## Point defects in crystals that contain aluminium and their gap between filled and empty levels, distance to the site's neighbours and change in volume per atom

Below are gap between filled and empty levels, distance to the site's neighbours and change in volume per atom of 7 point defects in crystals that contain aluminium, calculated with HSE06 using the unnamed code.

\begin{tabular}{lrrrrr}
\hline
crystal & crystal structure & defect & gap between filled and empty levels (eV) & mean distance to neighbours (Å) & change in volume (\%) \\
\hline
Ti4AlN3 & P6\_3/mmc & 25\% In & 0.0 & 2.97 & 1.3 \\
AlAgS2 & P3m1 & 5.56\% Te & 2.4 & 2.61 & 2.8 \\
Al6InSb7 & R3m & 3.57\% Si & 0.0 & 2.48 & -0.9 \\
Al4In3As7 & R3m & Si-doped, cell of 42 atoms & 0.0 & 2.46 & 0.1 \\
ZnAl2O4 & spinel & 12.5\% Se & 3.7 & 2.14 & 1.9 \\
Al2O3 & R-3c & Mo-doped, cell of 40 atoms & 4.0 & 2.06 & 2.7 \\
YAl3B4O12 & R32 & In-doped, cell of 40 atoms & 6.3 & 1.95 & 5.2 \\
\hline
\end{tabular}

The 3 crystals that contain oxygen have a mean gap between filled and empty levels of 4.7 eV, the others one of 0.6 eV. On the whole, change in volume per atom follows gap between filled and empty levels: where the gap between filled and empty levels is larger, the change in volume per atom tends to be larger. The trend does not hold for ZnAl2O4 with 12.5% Se and AlAgS2 with 5.56% Te. Although the gap between filled and empty levels of ZnAl2O4 with 12.5% Se is larger (3.7 eV versus 2.4 eV), its change in volume per atom is smaller (1.9 % versus 2.8 %).